### A table of minimum direct gaps for crystals of two elements

We calculated the minimum direct gaps of 12 crystals of two elements with HSE06@PBE. The calculations used GPAW 26.7.0. The table gives the results. We used structures relaxed with PBE. The mean atomic mass is not a calculated result. It follows from the formula.

```
crystal   structure  mean atomic mass (u)  minimum direct gap (eV)
K2Se5    P2_12_12_1                    68                    1.827
SrTe2          Pa-3                   114                    2.492
CO2          P6_322                    15                    8.065
HfS2       P4_2/nmc                    81                    1.737
RuSe2          Pa-3                    86                    1.187
Y2O3           Ia-3                    45                    5.676
Si9C            I-4                    26                    1.732
HfO2         rutile                    70                    5.735
Si3C             P3                    24                    1.457
SnO2          I-42d                    50                    3.786
NaS           P-62m                    28                    2.780
Li3P         P6/mmm                    13                    2.180
```

In this table, minimum direct gap and mean atomic mass show no clear relation. With similar minimum direct gaps of 1.737 eV and 1.732 eV, HfS2 and Si9C still differ in mean atomic mass, at 81 u and 26 u.